Table of electron affinity, ionisation energy and minimum direct gap for films that contain oxygen

The electron affinity, ionisation energy and minimum direct gap given here for 16 films that contain oxygen are results of HSE06@PBE calculations carried out with GPAW 26.7.0. The crystal structures were relaxed with r2SCAN before these calculations.

```
crystal        crystal structure    film  electron affinity (eV)  ionisation energy (eV)  minimum direct gap (eV)
RbO(100)                    Immm   8.3 Å                     0.8                    3.24                    2.401
Bi2SeO2(101)              I4/mmm   7.4 Å                     2.7                    5.35                    2.602
Mg4Zn3O7(100)               C2/m   9.5 Å                     2.4                    5.72                    4.181
Sr2MgWO6(100)               I4/m   5.5 Å                     1.5                    6.06                    4.639
LuInO3(10-11)                R-3   9.2 Å                     3.1                    6.39                    3.400
MgO(10-10)              wurtzite  11.4 Å                     2.2                    6.73                    4.637
NaNO2(100)                  Imm2   7.1 Å                     2.4                    6.85                    4.590
ZrHfO4(001)              P-42_1m  12.9 Å                     1.4                    6.93                    5.544
ZnO(110)             zinc blende   6.4 Å                     4.4                    7.42                    2.999
In2O3(0001)                 R-3c   9.8 Å                     4.7                    7.47                    2.797
Ga2O3(0001)                 R-3c  11.2 Å                     3.4                    7.93                    4.563
BaWO4(001)                I4_1/a   6.3 Å                     1.5                    7.94                    6.454
SrWO4(001)                I4_1/a   5.9 Å                     1.9                    8.26                    6.343
BeO(001)                P4_2/mnm   8.1 Å                     1.3                    8.32                    7.073
TaAlO4(110)               I4_1md   4.6 Å                     3.5                    9.23                    5.748
GeO2(0001)                P3_221   7.6 Å                     5.0                    9.58                    4.679
```

The minimum direct gap mostly increases along with the ionisation energy. An exception is In2O3(0001): its ionisation energy is higher than that of Sr2MgWO6(100) (7.47 eV against 6.06 eV), yet its minimum direct gap is smaller (2.797 eV against 4.639 eV). Crystals that contain tungsten, 3 in number, have a mean minimum direct gap of 5.812 eV. For the others the mean is 4.247 eV. BeO(001) has the largest minimum direct gap of the table, 7.073 eV, and RbO(100) the smallest, 2.401 eV.